Calculations with PBEsol in the unnamed plane-wave code gave the longitudinal speed of sound, transverse speed of sound, formation energy and bulk modulus of 10 crystals of space group Pmn2_1, which are listed here.

<table>
<tr><th>crystal</th><th>longitudinal speed of sound (km/s)</th><th>transverse speed of sound (km/s)</th><th>formation energy (eV/atom)</th><th>bulk modulus (GPa)</th></tr>
<tr><td>HfSiO4</td><td>7.5</td><td>4.142</td><td>-2.9871</td><td>244.10</td></tr>
<tr><td>GdYSc2O6</td><td>7.0</td><td>3.809</td><td>-3.6175</td><td>175.66</td></tr>
<tr><td>TiWO5</td><td>6.3</td><td>3.079</td><td>-2.5052</td><td>151.83</td></tr>
<tr><td>FeTeSe</td><td>5.5</td><td>3.331</td><td>-0.3356</td><td>121.97</td></tr>
<tr><td>PtSnSb</td><td>3.8</td><td>1.818</td><td>-0.4734</td><td>104.10</td></tr>
<tr><td>MgBi2O6</td><td>4.7</td><td>2.756</td><td>-1.1852</td><td>91.87</td></tr>
<tr><td>FeSbI</td><td>4.6</td><td>2.787</td><td>-0.0814</td><td>84.93</td></tr>
<tr><td>SiGe7</td><td>5.2</td><td>3.104</td><td>0.0237</td><td>70.63</td></tr>
<tr><td>ZnHgSe2</td><td>3.5</td><td>1.692</td><td>-0.4237</td><td>56.50</td></tr>
<tr><td>AgBiPCl</td><td>3.1</td><td>1.640</td><td>-0.2242</td><td>43.14</td></tr>
</table>

In most cases, a higher formation energy goes with a lower bulk modulus. FeTeSe and MgBi2O6 run against this tendency: FeTeSe has the higher formation energy (-0.3356 eV/atom against -1.1852 eV/atom), yet its bulk modulus is higher (121.97 GPa against 91.87 GPa).